### Surface energy and net spin moment per atom for a set of films with (100) faces that contain copper

Using VASP 6.6.1 with PBEsol, we obtained the surface energy and net spin moment per atom of 11 films with (100) faces that contain copper, listed below.

| crystal | crystal structure | film | surface energy (J/m²) | net moment per atom (μB) |
|---|---|---|---|---|
| NiCu(100) | C2/m | 12.1 Å | 2.0 | 0.104 |
| CeCu2Ge2(100) | I4/mmm | 4.1 Å | 1.5 | 0.164 |
| CoCu4(100) | C2/m | 10.9 Å | 2.1 | 0.287 |
| Sr2CoCu2S2O2(100) | I4/mmm | 3.8 Å | 0.8 | 0.292 |
| PrAl3Cu(100) | I4mm | 4.2 Å | 1.4 | 0.454 |
| Nd2CuO4(100) | I4/mmm | 3.9 Å | 1.1 | 0.714 |
| CoCu(100) | C2/m | 10.1 Å | 2.0 | 0.812 |
| CoNiCu(100) | Imm2 | 6.1 Å | 2.5 | 0.818 |
| MnCuAs(100) | P4/nmm | 7.1 Å | 1.1 | 1.024 |
| Co3Cu(100) | I4/mmm | 7.0 Å | 2.5 | 1.282 |
| Mn2CuSn(100) | Ama2 | 8.6 Å | 1.4 | 1.395 |

At the two ends of the net spin moment per atom range sit Mn2CuSn(100), with 1.395 μB, and NiCu(100), with 0.104 μB. In this table, the surface energy and the net spin moment per atom show no clear relation.